## Crystals of four elements: effective electron mass, mean nearest-neighbour distance and density

We calculated the effective electron mass, mean nearest-neighbour distance and density of 10 crystals of four elements with PBEsol, using SIESTA. The table collects the results.

```
crystal	structure	electron mass (mₑ)	mean nearest-neighbour distance (Å)	density (g/cm³)
GaAuSiSe4	I-4	0.14	2.383	5.9
MgZn2CdO4	P3m1	0.15	1.992	5.4
Mg3CdTeS3	P3m1	0.20	2.515	3.3
Ca2ZrPbO6	P4/mmm	0.21	2.229	5.5
AlGaAsP	Pmm2	0.31	2.404	3.9
KNaNb2O6	R3m	0.58	2.062	4.5
Ba2HfTiO6	P4/mmm	0.60	2.168	7.4
Cs4ZnHgCl8	Pm	0.74	2.681	3.9
La2ScAlO6	C2/m	0.87	2.025	6.2
Zn4PbSeS4	R3m	1.01	2.405	5.0
```

No clear link between the mean nearest-neighbour distance and the effective electron mass shows up in these rows. The effective electron mass ranges from 0.14 mₑ for GaAuSiSe4 up to 1.01 mₑ for Zn4PbSeS4.